# Table: mean nearest-neighbour distance and minimum direct gap of films that contain silicon

For 10 films that contain silicon, the mean nearest-neighbour distance and minimum direct gap were calculated with PBE using CP2K 2026.2, and the results are collected in the table below.

<table>
<tr><th>crystal</th><th>crystal structure</th><th>film</th><th>mean nearest-neighbour distance (Å)</th><th>minimum direct gap (eV)</th></tr>
<tr><td>SiO2(100)</td><td>P4_12_12</td><td>5.0 Å</td><td>1.639</td><td>6.63</td></tr>
<tr><td>Si5S2O8(001)</td><td>–</td><td>9 Å, S at the surface</td><td>1.674</td><td>3.37</td></tr>
<tr><td>HfSiO4(10-10)</td><td>P6_3mc</td><td>5.1 Å</td><td>1.698</td><td>4.67</td></tr>
<tr><td>TaSi2BiO8(100)</td><td>I-4m2</td><td>6.9 Å</td><td>1.731</td><td>2.94</td></tr>
<tr><td>SiGeO4(110)</td><td>I4_1md</td><td>4.3 Å</td><td>1.756</td><td>2.85</td></tr>
<tr><td>ZrSiO4(100)</td><td>I-4m2</td><td>7.4 Å</td><td>1.812</td><td>3.33</td></tr>
<tr><td>SnSiO4(010)</td><td>Cmmm</td><td>12.9 Å</td><td>1.869</td><td>1.18</td></tr>
<tr><td>BaSiN2(001)</td><td>Cmce</td><td>7.6 Å</td><td>1.960</td><td>1.74</td></tr>
<tr><td>Si3Ge2C(11-20)</td><td>P3m1</td><td>3.6 Å</td><td>2.093</td><td>0.72</td></tr>
<tr><td>CaSiGe(11-20)</td><td>R3m</td><td>3.9 Å</td><td>2.561</td><td>0.56</td></tr>
</table>

At the top of the range for mean nearest-neighbour distance is CaSiGe(11-20), with 2.561 Å. At the bottom is SiO2(100), with 1.639 Å. On the whole, the minimum direct gap is smaller where the mean nearest-neighbour distance is larger. Compare HfSiO4(10-10) with Si5S2O8(001): HfSiO4(10-10) has the larger mean nearest-neighbour distance (1.698 Å against 1.674 Å) but the larger minimum direct gap (4.67 eV against 3.37 eV).